**Calculated elastic constant C12 and formation energy: crystals that contain lithium**

The table below collects the elastic constant C12 and formation energy for 13 crystals that contain lithium, computed with PET-OMat-S in UPET. As for the mean atomic mass, that's read straight off the formula rather than computed.

| crystal | C12 (GPa) | mean atomic mass (u) | formation energy (eV/atom) |
|---|---|---|---|
| LiCuSi2B2 (P-3m1) | 592.5 | 24.71 | 0.150 |
| LiCu2 (I4/mmm) | 85.7 | 44.68 | -0.007 |
| Li2MnSn (Heusler) | 37.9 | 46.88 | -0.081 |
| LiFe3Co3Si4 (R3m) | 137.7 | 42.15 | -0.383 |
| LiTiFePt (F-43m) | 81.3 | 76.43 | -0.385 |
| Li4CuAgAs2 (R3m) | 39.7 | 43.63 | -0.473 |
| Li2FeCoP2 (P-4m2) | 48.7 | 31.77 | -0.703 |
| LiTaN2 (R-3m) | 83.9 | 53.98 | -0.940 |
| SrLiP (P-62m) | 28.3 | 41.84 | -0.967 |
| LiAlSe2 (R3m) | 28.4 | 47.97 | -0.979 |
| LiAlS2 (P3m1) | 36.6 | 24.51 | -1.154 |
| LiYS2 (I-42d) | 30.3 | 39.99 | -1.677 |
| LiCl (rock salt) | 22.4 | 21.20 | -1.964 |

On the whole, elastic constant C12 and formation energy go up together, in the sense that crystals whose elastic constant C12 is higher mostly have a higher formation energy. Take LiTaN2 and Li2MnSn, though. The elastic constant C12 of LiTaN2 is higher, 83.9 GPa to 37.9 GPa, but its formation energy, at -0.940 eV/atom, is lower than the -0.081 eV/atom of Li2MnSn. Nothing in the table has an elastic constant C12 above that of LiCuSi2B2, 592.5 GPa, or below that of LiCl, 22.4 GPa. Averaging the elastic constant C12 over the 3 crystals that contain copper gives 239.3 GPa. Over the others it gives 53.5 GPa.